We calculated the effective electron mass and band gap of 8 crystals that contain germanium with r2SCAN, using VASP. The results are summarized in the table.

```
crystal       structure  electron mass (mₑ)  band gap (eV)
Sr2HfGeO6         Fm-3m               0.441           5.32
TiSiGeO6             P2               3.216           4.74
Sr2MgGe2O7      P-42_1m               0.423           4.32
Y2HfGeO7             Cm               0.601           2.81
Si2GeSnS8            P3               0.328           1.25
Ag2GeS3          Cmc2_1               0.174           0.92
BaAg2GeSe2S2       Fmm2               0.194           0.69
Si3Ge2              R3m               0.287           0.62
```

In most cases, a crystal whose effective electron mass is larger also has a larger band gap. The trend does not hold for Si3Ge2 and Ag2GeS3. Although Si3Ge2 has a larger effective electron mass (0.287 mₑ versus 0.174 mₑ), its band gap is smaller, at 0.62 eV compared with 0.92 eV.